Below are 13 crystals that contain caesium with their maximum atomic spin moment and volume per atom, all calculated with PBEsol using Quantum ESPRESSO 7.5.

```
crystal                    max. spin moment of an atom (μB)  volume per atom (Å³)
Cs4MnAs2Cl12 (R-3m)                                     4.2                 28.55
CsMnSb (P4/nmm)                                         3.8                 31.52
CsLaTaFeO6 (F-43m)                                      3.8                 13.01
Cs2MnTlF6 (Fm-3m)                                       3.3                 18.88
Cs2CoAgF6 (Fm-3m)                                       2.9                 16.48
CsVBr3 (P6_3/mmc)                                       2.5                 30.64
CsRbMnHgF6 (F-43m)                                      2.5                 19.76
CsRbMnHgF6 (P4/nmm)                                     2.4                 19.50
CsVCl3 (P6_3/mmc)                                       1.9                 25.66
Cs2LiMoF6 (Fm-3m)                                       1.7                 15.73
CsNiCl3 (P6_3/mmc)                                      1.4                 25.39
CsTiF3 (cubic perovskite)                               1.3                 15.52
Cs4MoS4 (P-43m)                                         1.0                 35.81
```

Across this table, volume per atom and maximum atomic spin moment vary without a clear connection. The maximum atomic spin moment ranges from 1.0 μB for Cs4MoS4 to 4.2 μB for Cs4MnAs2Cl12. Averaged over the 5 crystals that contain manganese, the maximum atomic spin moment is 3.2 μB, against 2.1 μB for the others. Calculations of this kind do not establish that all these crystals can be made, and some are known only on paper.